Calculated maximum gap near the Fermi level, change in volume per atom and distance to the site's neighbours of point defects in crystals that contain zirconium

Calculated values of maximum gap near the Fermi level, change in volume per atom and distance to the site's neighbours are reported here for 7 point defects in crystals that contain zirconium. All calculations used PBEsol as implemented in SIESTA.

| crystal | crystal structure | defect | max. gap near the Fermi level (eV) | change in volume (%) | mean distance to neighbours (Å) |
|---|---|---|---|---|---|
| ZrHfO4 | P-4m2 | 12.5% Y | 4.145 | 1.06 | 2.254 |
| Ba2SrZr3O9 | P4/mmm | La-doped, cell of 30 atoms | 3.167 | −0.43 | 2.880 |
| Ba3Zr2O7 | I4/mmm | 7.14% Cl | 3.165 | 3.61 | 2.512 |
| ZrHf2TiO8 | P-42m | N-doped, cell of 24 atoms | 2.801 | 0.69 | 1.878 |
| BaZrO3 | I4/mcm | 16.7% Cl | 2.666 | 10.05 | 2.556 |
| ZrSnO4 | Cmmm | Sb-doped, cell of 24 atoms | 1.020 | 1.19 | 2.139 |
| ZrHfS4 | P2_1/m | Sb-doped, cell of 24 atoms | 0.692 | 1.56 | 2.700 |

Distance to the site's neighbours and change in volume per atom show no consistent connection in these data. The 3 crystals that contain barium have a mean distance to the site's neighbours of 2.649 Å. For the others the mean is 2.243 Å. The distance to the site's neighbours ranges from 1.878 Å for N-doped ZrHf2TiO8 to 2.880 Å for La-doped Ba2SrZr3O9.